### Summary of band gap and ionisation energy across films with (001) faces that contain oxygen

This table holds band gap and ionisation energy of 14 films with (001) faces that contain oxygen, each computed with PBE using VASP 6.6.1. Relaxation was done separately, with PBEsol, ahead of these calculations.

| crystal | crystal structure | film | band gap (eV) | ionisation energy (eV) |
|---|---|---|---|---|
| LuVO4(001) | I4_1/a | 5.5 Å | 2.956 | 7.375 |
| ZrTiO4(001) | I4_1/a | 7.8 Å | 3.063 | 7.380 |
| MgTi2O5(001) | Cmcm | 15.0 Å | 2.245 | 6.078 |
| TiO2(001) | P2_1/c | 7.4 Å | 2.915 | 7.681 |
| ScTaO4(001) | C2/m | 19.5 Å | 3.449 | 6.674 |
| Bi2O3(001) | Pccn | 8.4 Å | 1.762 | 6.351 |
| ZrSiO4(001) | I4_1/a | 10.5 Å | 4.185 | 7.400 |
| Al4GeO8(001) | C2/m | 15.1 Å | 2.051 | 6.615 |
| Mg5Zn2O7(001) | C2/m | 13.2 Å | 2.003 | 4.463 |
| SiGeN2O(001) | P2_1 | 9.6 Å | 2.701 | 6.457 |
| SiO2(001) | P4_12_12 | 8.7 Å | 3.591 | 8.094 |
| TiSiO4(001) | P2_1 | 4.8 Å | 0.924 | 6.258 |
| ZrO2(001) | – | 8 Å, O at the surface | 3.960 | 7.102 |
| Mg2ZnO3(001) | I4/mmm | 19.0 Å | 2.189 | 4.400 |

- The band gap is largest for ZrSiO4(001) and smallest for TiSiO4(001), at 4.185 eV and 0.924 eV.
- The ionisation energy and the band gap tend to rise together, with some exceptions.
- TiO2(001) and ZrO2(001) run against this: TiO2(001) has the higher ionisation energy (7.681 eV against 7.102 eV), yet its band gap is smaller, 2.915 eV against 3.960 eV.
- With almost equal ionisation energy, 6.674 eV for ScTaO4(001) and 6.615 eV for Al4GeO8(001), the two still differ clearly in band gap, at 3.449 eV and 2.051 eV.
- Of the entries, 3 contain zirconium. Their band gap averages 3.736 eV, that of the others 2.435 eV.